For 15 films that contain gallium, the mean nearest-neighbour distance and surface energy given below were calculated with PET-OMAD-S using UPET.

```
crystal            crystal structure    film  mean nearest-neighbour distance (Å)  surface energy (J/m²)
Ga2InBiSb2(11-20)               P3m1   8.9 Å                                 2.69                    0.4
GaInSb2(11-20)                   R3m   4.5 Å                                 2.66                    0.4
Ga2Au(111)              antifluorite  10.5 Å                                 2.62                    0.6
YGa2Pt2(100)                  I4/mmm   8.3 Å                                 2.56                    1.4
Ga2InAs3(100)                  I-4m2  10.4 Å                                 2.48                    0.6
AlGa2As3(100)                   Imm2  10.0 Å                                 2.44                    0.7
GaAs(110)                zinc blende  10.2 Å                                 2.44                    0.6
Ga2InAs2P(100)                 I-4m2   8.1 Å                                 2.43                    0.6
GaInAsP(11-20)                   R3m   6.2 Å                                 2.43                    0.6
Al3Ga2As2P3(010)                  Cm   7.8 Å                                 2.36                    0.9
GaBSb2(11-20)                    R3m   4.0 Å                                 2.30                    0.5
Sc2GaN3(110)                  I4/mmm   8.8 Å                                 2.13                    1.1
ScGaN2(11-20)                   P3m1   6.8 Å                                 1.93                    1.4
GaN(10-10)                  wurtzite   5.5 Å                                 1.85                    1.6
GaAlN2(010)                       Cm   6.3 Å                                 1.84                    2.1
```

Among these crystals, GaAlN2(010) has the smallest mean nearest-neighbour distance, 1.84 Å, while that of Ga2InBiSb2(11-20) is largest, 2.69 Å. The mean nearest-neighbour distance and the surface energy tend to move in opposite directions: a larger mean nearest-neighbour distance usually means a lower surface energy. YGa2Pt2(100) and GaBSb2(11-20) go against this tendency: YGa2Pt2(100) has the larger mean nearest-neighbour distance (2.56 Å against 2.30 Å), yet its surface energy, 1.4 J/m², is higher than that of GaBSb2(11-20), 0.5 J/m².